**Crystals that contain sulfur: elastic constant C11 and longitudinal speed of sound**

Values of elastic constant C11 and longitudinal speed of sound are given for 6 crystals that contain sulfur. All were obtained from LDA calculations performed with CP2K.

```
crystal  structure  C11 (GPa)  longitudinal speed of sound (km/s)
ScS      rock salt        305                                7.41
Cd2TeS        R-3m        107                                3.99
CuInS2       I-42d        105                                4.92
Cd3SeS2      I-4m2         91                                4.03
Ge2SeS      P4/mmm        142                                5.20
Zn2CdS3       P3m1        118                                5.00
```

The highest and lowest values of the longitudinal speed of sound are those of ScS (7.41 km/s) and Cd2TeS (3.99 km/s). Crystals with a higher longitudinal speed of sound generally have a higher elastic constant C11 as well. Contrary to this tendency, the elastic constant C11 of CuInS2 (105 GPa) is lower than that of Cd2TeS (107 GPa), even though the longitudinal speed of sound of CuInS2 (4.92 km/s) is higher than that of Cd2TeS (3.99 km/s). Averaged over the 3 crystals that contain cadmium, the longitudinal speed of sound is 4.34 km/s. Over the other crystals it is 5.84 km/s.